### Computed minimum direct gap and effective hole mass for crystals that contain sulfur

Here we summarize MS2 calculations in GPAW of the minimum direct gap and effective hole mass for 7 crystals that contain sulfur. All calculations start from structures relaxed with r2SCAN+D3(BJ). Unlike the other columns, the mean atomic mass is taken from the formula rather than calculated.

| crystal | structure | minimum direct gap (eV) | mean atomic mass (u) | hole mass (mₑ) |
|---|---|---|---|---|
| TiSn2Se5S | P3m1 | 0.53 | 79.13 | 0.21 |
| ZrPtSe2S2 | Pm | 0.95 | 84.73 | 0.73 |
| Ga3InSe3S | P3m1 | 1.09 | 74.12 | 0.34 |
| WSeS | P3m1 | 1.13 | 98.29 | 1.01 |
| Ga4TeSeS2 | Cm | 1.38 | 68.70 | 0.44 |
| ZrHfSn2S8 | Pm | 1.55 | 63.63 | 0.77 |
| Al2SeS | P-6m2 | 2.72 | 41.25 | 0.62 |

The minimum direct gap is largest for Al2SeS, with 2.72 eV, and smallest for TiSn2Se5S, with 0.53 eV. On the whole, a larger minimum direct gap goes with a lower mean atomic mass, but not in every case. Compare WSeS and TiSn2Se5S. The minimum direct gap is larger for WSeS (1.13 eV against 0.53 eV), but the mean atomic mass of WSeS is higher (98.29 u against 79.13 u), contrary to the trend.